# Mean nearest-neighbour distance and shear modulus of crystals of space group Pm-3m

Using MACE-MPA-0 in MACE, we calculated the mean nearest-neighbour distance and shear modulus of 12 crystals of space group Pm-3m, and the results are listed below.

<table>
<tr><th>crystal</th><th>mean nearest-neighbour distance (Å)</th><th>shear modulus (GPa)</th></tr>
<tr><td>Ba3PbS4</td><td>3.1744</td><td>24.96</td></tr>
<tr><td>Y4BiSb3</td><td>3.1259</td><td>34.14</td></tr>
<tr><td>GaIn3As4</td><td>2.8210</td><td>28.20</td></tr>
<tr><td>Mg3PbS4</td><td>2.7437</td><td>33.21</td></tr>
<tr><td>Yb4S3O</td><td>2.7322</td><td>34.17</td></tr>
<tr><td>Ca3AsN</td><td>2.5803</td><td>46.28</td></tr>
<tr><td>Sc3PbB</td><td>2.5375</td><td>56.52</td></tr>
<tr><td>In4CN3</td><td>2.3504</td><td>93.36</td></tr>
<tr><td>Zr3HfN4</td><td>2.2951</td><td>125.00</td></tr>
<tr><td>Hf3TiN4</td><td>2.2400</td><td>136.75</td></tr>
<tr><td>MgZn3O4</td><td>2.1601</td><td>75.94</td></tr>
<tr><td>Fe3PdN</td><td>2.0767</td><td>70.67</td></tr>
</table>

Of all entries, Hf3TiN4 has the highest shear modulus at 136.75 GPa, and Ba3PbS4 has the lowest shear modulus at 24.96 GPa. A higher shear modulus mostly comes with a smaller mean nearest-neighbour distance in this table, though not in every case. Counterexample: Zr3HfN4, shear modulus 125.00 GPa, mean nearest-neighbour distance 2.2951 Å, against Fe3PdN, shear modulus 70.67 GPa, mean nearest-neighbour distance 2.0767 Å. The shear modulus is higher for Zr3HfN4, the mean nearest-neighbour distance larger. A mean shear modulus of 94.41 GPa applies to the 5 crystals that contain nitrogen, against 41.02 GPa for all other entries.